Each of the 11 crystals that contain tellurium in the table was calculated with r2SCAN+D3(BJ) in VASP 6.6.1, and the columns give the resulting density, mean nearest-neighbour distance and effective electron mass.

| crystal | structure | density (g/cm³) | mean nearest-neighbour distance (Å) | electron mass (mₑ) |
|---|---|---|---|---|
| Te2C | rutile | 4.06 | 1.90 | 0.58 |
| Si2Sb2TeS5 | P1 | 3.91 | 2.28 | 0.61 |
| P8TeSe11 | P1 | 3.99 | 2.29 | 1.03 |
| Sb2Te2Se | R3m | 6.27 | 2.95 | 0.11 |
| Al7GaTe3Se3S2 | Pm | 3.72 | 2.46 | 0.58 |
| Bi4Sb4Te5SeS6 | Pm | 6.44 | 2.89 | 0.34 |
| GaTeCl | Pnnm | 4.48 | 2.33 | 0.48 |
| In2TeSe | R3m | 5.55 | 2.74 | 0.10 |
| BiSbTe2Se | R3m | 6.94 | 3.01 | 0.10 |
| BiSbTe3 | C2/m | 6.99 | 3.04 | 0.12 |
| In4TeSeS2 | Cm | 5.07 | 2.58 | 0.16 |

The highest density in the table belongs to BiSbTe3 (6.99 g/cm³), the lowest to Al7GaTe3Se3S2 (3.72 g/cm³). The mean nearest-neighbour distance generally follows the density: a higher density mostly comes with a larger mean nearest-neighbour distance. The tendency does not hold for Te2C and Al7GaTe3Se3S2. With 4.06 g/cm³ against 3.72 g/cm³, Te2C leads in density, while its mean nearest-neighbour distance of 1.90 Å is smaller than the 2.46 Å of Al7GaTe3Se3S2. A mean density of 6.79 g/cm³ holds for the 3 crystals that contain bismuth, and a mean of 4.63 g/cm³ for all others.